## Table of shear modulus, Debye temperature, mean nearest-neighbour distance and bulk modulus for crystals of the CsCl type

The following table reports calculated shear modulus, Debye temperature, mean nearest-neighbour distance and bulk modulus for 12 crystals of the CsCl type. The calculations were made with PBEsol, and VASP was used throughout.

```
crystal  shear modulus (GPa)  elastic Debye temperature (K)  mean nearest-neighbour distance (Å)  bulk modulus (GPa)
AlOs                   130.0                            434                                2.594              255.95
VMo                     77.3                            414                                2.631              244.01
NbCo                    51.5                            334                                2.642              207.01
InRu                    80.6                            355                                2.761              184.96
BeCu                    75.8                            542                                2.308              155.26
PtBi                    21.7                            143                                3.003              130.76
LuPd                    41.7                            232                                2.938              112.61
CePt                    13.0                            122                                3.036              110.11
ZrV                     28.9                            268                                2.847              103.94
TlCl                    11.9                            141                                3.262               30.42
InBr                     8.8                            137                                3.357               27.41
CsAu                     8.2                            104                                3.608               15.00
```

The highest Debye temperature in the table belongs to BeCu (542 K). The lowest is that of CsAu (104 K). Taken as a whole, the table shows a smaller mean nearest-neighbour distance for crystals whose Debye temperature is higher. The tendency does not hold for InRu and NbCo. With a Debye temperature of 355 K, InRu lies above NbCo at 334 K, yet the mean nearest-neighbour distance of InRu is larger, with 2.761 Å against 2.642 Å.